For 10 crystals of three elements, the elastic constant C33 and density were computed with PBEsol. The program used was the unnamed code. The table summarises the results.

```
crystal            C33 (GPa)  density (g/cm³)
ZrMoN (P3m1)           407.9             8.08
GaIrO4 (I4_1md)        457.0             8.78
SrVAs2 (I4/mmm)        120.8             5.73
GaInN2 (P4/mmm)        303.2             7.90
BeCd2Se3 (P3m1)        117.0             5.39
In2HgTe4 (I-42m)        38.3             6.52
Al4GaCo5 (P4/mmm)      303.7             6.95
NbVN2 (P-6)            847.4             7.47
LiNbO3 (R-3c)          267.8             4.64
LaTeF (P6_3mc)         117.9             5.83
```

There is a general tendency for the elastic constant C33 to be higher where the density is higher. The tendency does not hold for every pair. Compare In2HgTe4 and LiNbO3: In2HgTe4 has the higher density (6.52 g/cm³ against 4.64 g/cm³), while its elastic constant C33 is lower (38.3 GPa against 267.8 GPa). One more exception can be observed. Here ZrMoN shows a higher density than NbVN2, with 8.08 g/cm³ against 7.47 g/cm³, while the elastic constant C33 of ZrMoN (407.9 GPa) is lower than that of NbVN2 (847.4 GPa). The elastic constant C33 ranges from 38.3 GPa for In2HgTe4 to 847.4 GPa for NbVN2. Of the crystals in the table, 3 contain nitrogen. Their mean elastic constant C33 is 519.5 GPa, whereas the remaining crystals have a mean of 203.2 GPa.